Calculated formation energy and mean nearest-neighbour distance of crystals that contain germanium

Calculations with r2SCAN in GPAW gave the formation energy and mean nearest-neighbour distance of 9 crystals that contain germanium, which are listed here. The column of mean atomic mass follows from composition alone.

| crystal | structure | formation energy (eV/atom) | mean atomic mass (u) | mean nearest-neighbour distance (Å) |
|---|---|---|---|---|
| Sr2PtGe3 | P6/mmm | 0.031 | 98.04 | 2.71 |
| ZnAu2GeTe4 | I-4 | -0.172 | 130.29 | 2.66 |
| TiNbSi2Ge2 | F222 | -0.423 | 57.03 | 2.59 |
| SiGe3Sn2 | P3m1 | 0.104 | 80.57 | 2.54 |
| Ge5Sn | I-4m2 | 0.036 | 80.31 | 2.50 |
| NiGe2 | Cmce | -0.098 | 67.98 | 2.48 |
| Si3Ge4Pb | Cm | 0.152 | 72.75 | 2.44 |
| GeSn5C4 | Imm2 | 0.694 | 71.42 | 2.23 |
| HfGeO4 | Cmmm | -2.709 | 52.52 | 1.93 |

The largest mean nearest-neighbour distance in the table belongs to Sr2PtGe3, at 2.71 Å. The smallest mean nearest-neighbour distance belongs to HfGeO4, at 1.93 Å. As a rule, though with exceptions, the crystals with a higher mean atomic mass also have a larger mean nearest-neighbour distance. Si3Ge4Pb and TiNbSi2Ge2 run against this tendency: Si3Ge4Pb has the higher mean atomic mass (72.75 u against 57.03 u), yet its mean nearest-neighbour distance is smaller (2.44 Å against 2.59 Å).